Listed below are the effective electron mass, density and mean nearest-neighbour distance of 13 crystals that contain magnesium, as calculated with MS2 in GPAW. No calculation is needed for the mean atomic mass, which follows from the formula alone.

| crystal | structure | electron mass (mₑ) | density (g/cm³) | mean atomic mass (u) | mean nearest-neighbour distance (Å) |
|---|---|---|---|---|---|
| KMgF3 | cubic perovskite | 0.511 | 3.1 | 24.1 | 2.16 |
| MgIn2S4 | spinel | 0.394 | 4.1 | 54.6 | 2.51 |
| MgSiAs2 | I-42d | 0.349 | 3.6 | 50.6 | 2.42 |
| Mg4TeSeS2 | Cm | 0.272 | 2.9 | 46.0 | 2.51 |
| MgBeSe2 | P3m1 | 0.246 | 3.7 | 47.8 | 2.32 |
| Mg3Te2Se | P3m1 | 0.232 | 3.6 | 67.8 | 2.68 |
| MgSe | wurtzite | 0.224 | 3.3 | 51.6 | 2.57 |
| MgZnSeS | P3m1 | 0.199 | 3.7 | 50.2 | 2.43 |
| MgCdSeS | R3m | 0.192 | 4.0 | 61.9 | 2.50 |
| MgHgS2 | P-4m2 | 0.182 | 4.9 | 72.3 | 2.48 |
| MgCdSe2 | P3m1 | 0.158 | 4.5 | 73.7 | 2.59 |
| MgZnSe2 | P3m1 | 0.157 | 4.2 | 61.9 | 2.48 |
| MgGeAs2 | I-42d | 0.107 | 4.2 | 61.7 | 2.48 |

A larger effective electron mass usually comes with a lower density in this table, with some exceptions. One exception is MgIn2S4: its effective electron mass is larger than that of MgSe (0.394 mₑ against 0.224 mₑ), yet its density is higher, at 4.1 g/cm³ against 3.3 g/cm³. The largest effective electron mass in the table belongs to KMgF3, at 0.511 mₑ, and the smallest to MgGeAs2, at 0.107 mₑ.